The table that follows reports the Fermi velocity, density of states near the Fermi level and volume per atom of 10 crystals of space group I4/mmm, each calculated with PBE+D3(BJ) in VASP.

\begin{tabular}{lrrr}
\hline
crystal & mean Fermi velocity (×10⁵ m/s) & DOS within 0.2 eV of the Fermi level (states/eV per atom) & volume per atom (Å³) \\
\hline
SbI2 & 5.51 & 0.529 & 32.2 \\
Sn & 15.44 & 0.533 & 26.5 \\
CaGe2 & 5.90 & 0.491 & 23.5 \\
PtSb2 & 7.49 & 0.436 & 21.8 \\
PtSn2 & 8.49 & 0.531 & 21.5 \\
NbAs2 & 8.12 & 0.464 & 16.2 \\
CaN2 & 5.48 & 0.444 & 12.5 \\
WN & 3.73 & 0.404 & 11.8 \\
TiN & 3.83 & 0.583 & 11.1 \\
CrN & 3.18 & 0.624 & 9.3 \\
\hline
\end{tabular}

Of all the entries, SbI2 reaches the largest volume per atom, 32.2 Å³, whereas CrN shows the smallest, 9.3 Å³. There is a broad tendency for the volume per atom to be larger in crystals whose Fermi velocity is higher. An exception is PtSn2: its Fermi velocity is higher than that of SbI2 (8.49 ×10⁵ m/s against 5.51 ×10⁵ m/s), yet its volume per atom is smaller (21.5 Å³ against 32.2 Å³). Another case that runs against the trend involves NbAs2 and CaGe2. Although the Fermi velocity of NbAs2 is higher (8.12 ×10⁵ m/s versus 5.90 ×10⁵ m/s), its volume per atom (16.2 Å³) is smaller than that of CaGe2 (23.5 Å³). Of the entries, 4 crystals contain nitrogen, and their mean volume per atom is 11.2 Å³, whereas the remaining crystals average 23.6 Å³. With an almost equal Fermi velocity, 5.51 ×10⁵ m/s for SbI2 and 5.48 ×10⁵ m/s for CaN2, the two crystals still differ clearly in their volume per atom: 32.2 Å³ against 12.5 Å³.